Each of the 10 crystals that contain zinc in the table was calculated with WC in SIESTA, and the table gives the resulting effective hole mass and effective electron mass. The calculations start from structures that had previously been relaxed with r2SCAN.

| crystal | structure | hole mass (mₑ) | electron mass (mₑ) |
|---|---|---|---|
| ZnIn4P4S | R3m | 0.160 | 0.1 |
| Zn5Te3Se2 | Cm | 0.204 | 0.1 |
| Zn4TeSe3 | P3m1 | 0.261 | 0.1 |
| MgZn4Te5 | R3m | 0.226 | 0.1 |
| Zn5Te4Se | R3m | 0.197 | 0.1 |
| Zn6Te3Se2S | P3m1 | 0.253 | 0.1 |
| Zn3HgS4 | P3m1 | 0.494 | 0.1 |
| MgZn2CdS4 | Amm2 | 0.422 | 0.2 |
| Mg4ZnO5 | C2/m | 1.216 | 0.3 |
| Ba3Ta2ZnO9 | P-3m1 | 1.229 | 0.8 |

- The largest effective hole mass in the table belongs to Ba3Ta2ZnO9 (1.229 mₑ), the smallest to ZnIn4P4S (0.160 mₑ).
- As a rule, though not without exceptions, the effective electron mass is larger for crystals whose effective hole mass is larger.
- The comparison of Zn3HgS4 with MgZn2CdS4 runs against the tendency: the effective hole mass of Zn3HgS4 is larger (0.494 mₑ against 0.422 mₑ), whereas its effective electron mass is smaller (0.1 mₑ against 0.2 mₑ).
- For Mg4ZnO5 and Ba3Ta2ZnO9, the effective hole mass is nearly equal (1.216 mₑ against 1.229 mₑ), whereas the effective electron mass differs markedly (0.3 mₑ against 0.8 mₑ).